Using UPET, the longitudinal speed of sound, elastic constant C44 and maximum zone-centre phonon frequency without LO shift of 6 crystals that contain beryllium were calculated with PET-OMAD-S. The results are set out in the table below.

| crystal | longitudinal speed of sound (km/s) | C44 (GPa) | max. phonon at Γ, no LO shift (cm⁻¹) |
|---|---|---|---|
| Be5Co (F-43m) | 9.09 | 124.89 | 1004 |
| LiBeP (P4/nmm) | 7.66 | 42.98 | 615 |
| LiBeAs (P4/nmm) | 5.33 | 35.13 | 558 |
| ZnBeTeSe (R3m) | 4.43 | 28.28 | 514 |
| BeSe (zinc blende) | 5.77 | 64.61 | 507 |
| LiBeSb (P4/nmm) | 4.05 | 22.99 | 489 |

By and large, longitudinal speed of sound and elastic constant C44 rise together in this table, with a higher longitudinal speed of sound usually meaning a higher elastic constant C44. An exception is LiBeP: its longitudinal speed of sound is higher than that of BeSe (7.66 km/s against 5.77 km/s), yet its elastic constant C44 is lower (42.98 GPa against 64.61 GPa). Along LiBeP 7.66 km/s, LiBeAs 5.33 km/s, LiBeSb 4.05 km/s, where one element moves down its group while the rest stay the same, the longitudinal speed of sound decreases step by step.